# Overview of maximum atomic spin moment and maximum gap near the Fermi level in point defects in crystals that contain boron

The table lists the maximum atomic spin moment and maximum gap near the Fermi level of 10 point defects in crystals that contain boron, calculated with r2SCAN+rVV10 in the unnamed plane-wave code.

```
crystal    crystal structure                                     defect  max. spin moment of an atom (μB)  max. gap near the Fermi level (eV)
B                       R-3m                 Be-doped, cell of 48 atoms                             0.252                                0.86
SrSnB2O6                 R-3                 Bi-doped, cell of 40 atoms                             0.132                                2.97
BaGeB2O6                 R-3                  P-doped, cell of 40 atoms                             0.306                                1.88
BP                       R3m                  O-doped, cell of 50 atoms                             0.034                                0.65
AlBO3                   R-3c                 Sn-doped, cell of 40 atoms                             0.214                                3.60
AlBN2                 Pmc2_1                 Cd-doped, cell of 32 atoms                             0.189                                3.94
B6PN5                   P31m  B vacancy (next to 3 N), cell of 35 atoms                             0.202                                1.96
YAl3B4O12                R32                 Zn-doped, cell of 40 atoms                             0.132                                5.66
CuBSe2                 I-42d                  I-doped, cell of 32 atoms                             0.234                                0.68
BN                     P-6m2                                    3.12% C                             0.229                                3.24
```

Knowing the maximum atomic spin moment of a crystal here says little about its maximum gap near the Fermi level. At 0.306 μB, the maximum atomic spin moment of P-doped BaGeB2O6 is the largest in the set. The maximum atomic spin moment of O-doped BP, 0.034 μB, is the smallest.